### Table of mean nearest-neighbour distance and density for crystals that contain carbon

The table lists the mean nearest-neighbour distance and density of 7 crystals that contain carbon, calculated with SevenNet-0 in SevenNet. Mean atomic mass comes from the formula, not from the calculations.

<table>
<tr><th>crystal</th><th>structure</th><th>mean atomic mass (u)</th><th>mean nearest-neighbour distance (Å)</th><th>density (g/cm³)</th></tr>
<tr><td>TaC</td><td>NiAs type</td><td>96</td><td>2.280</td><td>13.622</td></tr>
<tr><td>Hf2TiC2O</td><td>I4/mmm</td><td>74</td><td>2.200</td><td>10.620</td></tr>
<tr><td>Ta2Nb4C3</td><td>C2/m</td><td>86</td><td>2.194</td><td>9.974</td></tr>
<tr><td>V7WCN5</td><td>Amm2</td><td>44</td><td>2.020</td><td>7.358</td></tr>
<tr><td>Si4GeSn2C5</td><td>P3m1</td><td>40</td><td>1.998</td><td>4.795</td></tr>
<tr><td>SiC</td><td>wurtzite</td><td>20</td><td>1.893</td><td>3.171</td></tr>
<tr><td>CaCN2</td><td>R-3m</td><td>20</td><td>1.548</td><td>2.238</td></tr>
</table>

Every crystal holds the same rank in mean nearest-neighbour distance as in density. The mean nearest-neighbour distance ranges from 1.548 Å for CaCN2 to 2.280 Å for TaC.